**Crystals of space group P4/mmm that contain oxygen: band gap and effective electron mass**

Calculated band gap and effective electron mass of 7 crystals of space group P4/mmm that contain oxygen. Method PBE, program GPAW. Crystal structures relaxed with r2SCAN before these calculations.

```
crystal    band gap (eV)  electron mass (mₑ)
Ba2TiSnO6           2.49                0.40
Ca2SO               2.33                0.43
Ba2ZrTiO6           2.27                0.61
MgZrAl2O6           1.97                0.68
CaZrAl2O6           1.79                0.61
SrZrAl2O6           1.76                0.62
CsKNb2O6            1.44                0.39
```

No clear link between effective electron mass and band gap appears here. With one element replaced down its group (MgZrAl2O6 0.68 mₑ, CaZrAl2O6 0.61 mₑ, SrZrAl2O6 0.62 mₑ), effective electron mass does not change in one direction. Similar effective electron mass, different band gap: Ba2ZrTiO6 has 0.61 mₑ and 2.27 eV, SrZrAl2O6 has 0.62 mₑ and 1.76 eV. Effective electron mass ranges from 0.39 mₑ for CsKNb2O6 to 0.68 mₑ for MgZrAl2O6.